## Calculated density of states near the Fermi level and volume per atom for crystals that contain nitrogen

The density of states near the Fermi level and volume per atom of 10 crystals that contain nitrogen were computed at the r2SCAN level with the unnamed code. The table below collects the results.

| crystal | structure | DOS within 0.2 eV of the Fermi level (states/eV per atom) | volume per atom (Å³) |
|---|---|---|---|
| CuAgN | P6_3/mmc | 0.600 | 12.8 |
| HfTi3N4 | Pmmm | 0.383 | 10.1 |
| Ti2CN | C2/m | 0.316 | 9.8 |
| ZrSiGe2N4 | I-4 | 0.161 | 14.3 |
| Hf3CN2 | I4/mmm | 0.229 | 11.9 |
| Zr3NbN4 | P-6m2 | 0.378 | 11.7 |
| TaNbVN3 | P-6 | 0.228 | 10.7 |
| Ta3Nb2N5 | P-6m2 | 0.040 | 10.8 |
| ZrTaN2 | Pmma | 0.398 | 11.3 |
| Nb2N | P-31m | 0.373 | 13.5 |

The largest volume per atom was found for ZrSiGe2N4, at 14.3 Å³. The smallest volume per atom belonged to Ti2CN, at 9.8 Å³. In these results, density of states near the Fermi level and volume per atom did not appear to be related in any clear way.